## Calculated bulk modulus, volume per atom and Debye temperature for crystals that contain ruthenium

Listed below are 16 crystals that contain ruthenium with their bulk modulus, volume per atom and Debye temperature. All values were calculated with MACE-MPA-0 in MACE.

| crystal | structure | bulk modulus (GPa) | volume per atom (Å³) | elastic Debye temperature (K) |
|---|---|---|---|---|
| TiCuAgRu | P4mm | 102.6 | 15.1 | 255.12 |
| RuMo3 | Fm-3m | 272.8 | 15.2 | 275.70 |
| TiTaRuW | F-43m | 271.2 | 15.9 | 321.57 |
| Nb2NiRuSi2 | R-3m | 130.9 | 16.0 | 323.14 |
| ZnNiRu2 | P4/mmm | 184.9 | 13.1 | 325.10 |
| TiRuSb2O6 | C2/m | 114.5 | 13.1 | 334.93 |
| LaYRu6B4 | P6/mmm | 179.6 | 13.7 | 384.54 |
| Lu2CoRu5B4 | Cmmm | 206.8 | 12.8 | 419.75 |
| MnNi9PtRu | P4mm | 204.1 | 11.8 | 441.74 |
| Ni2RuMo | Pmmm | 254.7 | 12.9 | 445.95 |
| KLaRu2O6 | Amm2 | 143.0 | 12.7 | 449.31 |
| VRu3 | Cu3Au type | 262.5 | 13.8 | 451.30 |
| FeCo3Ni6Ru2 | Cm | 202.3 | 11.6 | 475.43 |
| NiRu2 | I4/mmm | 251.0 | 13.1 | 484.96 |
| Co2RhRu | P4/mmm | 231.8 | 12.6 | 487.29 |
| CoNi2Ru | Cmmm | 234.7 | 11.9 | 496.91 |

The Debye temperature is highest for CoNi2Ru (496.91 K) and lowest for TiCuAgRu (255.12 K). A tendency can be seen for the volume per atom to be smaller where the Debye temperature is higher. This does not hold for NiRu2 and MnNi9PtRu. The Debye temperature of NiRu2 is higher (484.96 K against 441.74 K), but its volume per atom is larger, at 13.1 Å³ against 11.8 Å³. A further exception is found for VRu3 and Lu2CoRu5B4: VRu3 has the higher Debye temperature (451.30 K against 419.75 K), yet its volume per atom is larger than that of Lu2CoRu5B4 (13.8 Å³ against 12.8 Å³). For the 3 crystals that contain titanium, the mean Debye temperature is 303.87 K. For the remaining ones, it is 420.09 K.